### Calculated transverse speed of sound, Young's modulus, bulk modulus and Poisson's ratio for crystals of space group I-4m2

For 6 crystals of space group I-4m2 I calculated the transverse speed of sound, Young's modulus, bulk modulus and Poisson's ratio with PBEsol, using CP2K, and collected the results below.

```
crystal,transverse speed of sound (km/s),Young's modulus (GPa),bulk modulus (GPa),Poisson's ratio
WSiO4,3.425,223,225.67,0.3355
CdHg2S3,1.552,44,58.15,0.3753
Li2InSbSe4,2.410,75,47.26,0.2341
HfTiSi2S8,3.412,115,93.97,0.2968
SiGe9,3.041,109,63.95,0.2164
GaB2PN2,5.935,367,210.03,0.2084
```

Of all the crystals here, CdHg2S3 has the lowest transverse speed of sound, 1.552 km/s, and GaB2PN2 the highest, 5.935 km/s. Ranking the crystals by transverse speed of sound gives the very same list as ranking them by Young's modulus.